**Table: entropy at 298 K, mean nearest-neighbour distance, heat capacity at 300 K and transverse speed of sound of crystals that contain tellurium**

The table below gives the entropy at 298 K, mean nearest-neighbour distance, heat capacity at 300 K and transverse speed of sound of 7 crystals that contain tellurium, all calculated with PBEsol in VASP 6.6.1.

| crystal | entropy at 298 K (J/(K·mol of atoms)) | mean nearest-neighbour distance (Å) | isobaric heat capacity at 300 K (J/(K·mol of atoms)) | transverse speed of sound (km/s) |
|---|---|---|---|---|
| Cd4TeS3 (P-43m) | 39.35 | 2.58 | 24 | 1.771 |
| MgHgTe2 (P-4m2) | 46.17 | 2.80 | 24 | 1.462 |
| ZnTe (wurtzite) | 41.13 | 2.63 | 24 | 2.034 |
| HfSnTe4 (I-4) | 52.63 | 2.74 | 24 | 1.024 |
| LiYTe2 (R-3m) | 40.50 | 3.00 | 25 | 2.045 |
| Sr4TeSe3 (Pm-3m) | 42.48 | 3.16 | 25 | 2.386 |
| BaSrTe2 (P4/mmm) | 48.40 | 3.40 | 25 | 1.954 |

If you compare two crystals, the one with the larger mean nearest-neighbour distance usually has the higher heat capacity at 300 K as well. Of all the crystals here, BaSrTe2 has the largest mean nearest-neighbour distance (3.40 Å) and Cd4TeS3 the smallest (2.58 Å).